# Calculated formation energy and minimum direct gap across crystals of space group P2_1/c

We run VASP with PBEsol on 17 crystals of space group P2_1/c and report their calculated formation energy and minimum direct gap in the table. The column for mean atomic mass follows directly from each formula and involves no calculation of the crystal.

| crystal | formation energy (eV/atom) | minimum direct gap (eV) | mean atomic mass (u) |
|---|---|---|---|
| CuTe2I | -0.17 | 0.88 | 111.4 |
| CsGaSe3 | -0.77 | 1.69 | 87.9 |
| HgPdO2 | -0.46 | 1.05 | 84.8 |
| KSb | -0.42 | 0.70 | 80.4 |
| RbAuCl4 | -0.98 | 1.43 | 70.7 |
| Sn2As2O7 | -1.27 | 2.15 | 45.4 |
| La2ScAlO6 | -3.53 | 4.33 | 44.6 |
| YNbO4 | -3.20 | 2.18 | 41.0 |
| ZrGeO4 | -2.55 | 2.56 | 38.0 |
| NbGaO4 | -2.25 | 2.33 | 37.8 |
| SrSiN2 | -1.33 | 3.03 | 35.9 |
| CoNiF4 | -1.66 | 0.41 | 32.3 |
| LiYO2 | -3.03 | 4.20 | 32.0 |
| LiAgF4 | -1.70 | 1.59 | 31.8 |
| Na3YF6 | -3.28 | 6.61 | 27.2 |
| Ca2SiO4 | -3.16 | 4.77 | 24.6 |
| NaBO2 | -2.28 | 4.25 | 16.4 |

The minimum direct gap reaches its maximum for Na3YF6 (6.61 eV) and its minimum for CoNiF4 (0.41 eV). Crystals with a higher formation energy mostly have a smaller minimum direct gap. CsGaSe3 and CoNiF4 run against this tendency: CsGaSe3 has the higher formation energy of the two (-0.77 eV/atom against -1.66 eV/atom), yet its minimum direct gap, 1.69 eV, is larger than that of CoNiF4, 0.41 eV. YNbO4 and Ca2SiO4 have nearly the same formation energy (-3.20 eV/atom and -3.16 eV/atom) but clearly different values of the minimum direct gap (2.18 eV and 4.77 eV). Averaged over the 3 crystals that contain yttrium, the minimum direct gap comes to 4.33 eV, against 2.23 eV for the rest.